The static permittivity, maximum zone-centre phonon frequency without LO shift and effective electron mass in the following table are calculated values. They were obtained with PBE in VASP for 7 crystals that contain tantalum.

\begin{tabular}{lrrrr}
\hline
crystal & structure & static relative permittivity & max. phonon at Γ, no LO shift (cm⁻¹) & electron mass (mₑ) \\
\hline
RbTaO3 & P4mm & 167.6 & 600 & 0.43 \\
KLiTa2O6 & Pmm2 & 50.5 & 833 & 0.48 \\
ScTaO4 & I-4m2 & 37.9 & 660 & 0.50 \\
Ta2O5 & Pbam & 13.1 & 991 & 0.73 \\
Ta2O5 & C2/m & 16.9 & 967 & 0.75 \\
LaTi2TaO8 & I-4m2 & 24.8 & 838 & 1.09 \\
YTaO4 & P2/c & 18.3 & 788 & 1.84 \\
\hline
\end{tabular}

In most cases, the crystals whose static permittivity is higher are those whose maximum zone-centre phonon frequency without LO shift is lower. One exception is KLiTa2O6, whose static permittivity of 50.5 is higher than the 37.9 of ScTaO4, whilst its maximum zone-centre phonon frequency without LO shift, 833 cm⁻¹, is higher than 660 cm⁻¹. Of all crystals in the table, Ta2O5 (Pbam) has the highest maximum zone-centre phonon frequency without LO shift (991 cm⁻¹), and RbTaO3 has the lowest maximum zone-centre phonon frequency without LO shift (600 cm⁻¹).